### Exercise: mean nearest-neighbour distance and density for crystals of three elements

This exercise uses 10 crystals of three elements. Their mean nearest-neighbour distance and density come from calculations with PBE in GPAW. The mean atomic mass needs no calculation of the crystal. The formula is enough.

| crystal | structure | mean atomic mass (u) | mean nearest-neighbour distance (Å) | density (g/cm³) |
|---|---|---|---|---|
| Mn2CuIr | Pmmm | 91 | 2.601 | 11.57 |
| InAuSn2 | Heusler | 137 | 3.179 | 9.22 |
| In8CuAu | C222 | 118 | 2.794 | 7.87 |
| SrHfO3 | cubic perovskite | 63 | 2.250 | 7.27 |
| Cd8Se5S3 | C2/m | 87 | 2.789 | 6.44 |
| ScAlIn2 | P4/mmm | 75 | 3.098 | 5.94 |
| InAgS2 | R-3m | 72 | 2.701 | 5.86 |
| SiAs2O5 | Cmc2_1 | 32 | 1.728 | 3.47 |
| Si3SnS8 | C2 | 38 | 2.174 | 2.55 |
| TiSiO4 | Pmc2_1 | 23 | 1.697 | 2.02 |

Sort the crystals by mean nearest-neighbour distance. The mean atomic mass then mostly grows as well. So a larger mean nearest-neighbour distance tends to mean a higher mean atomic mass. Compare ScAlIn2 and Mn2CuIr. The mean nearest-neighbour distance is larger for ScAlIn2, 3.098 Å against 2.601 Å. Still, the mean atomic mass of ScAlIn2 is lower, 75 u against 91 u. InAuSn2 has the largest mean nearest-neighbour distance in the table, 3.179 Å. The smallest mean nearest-neighbour distance belongs to TiSiO4, with 1.697 Å.

PBE usually gives volumes slightly larger than measured. So its densities are slightly too low.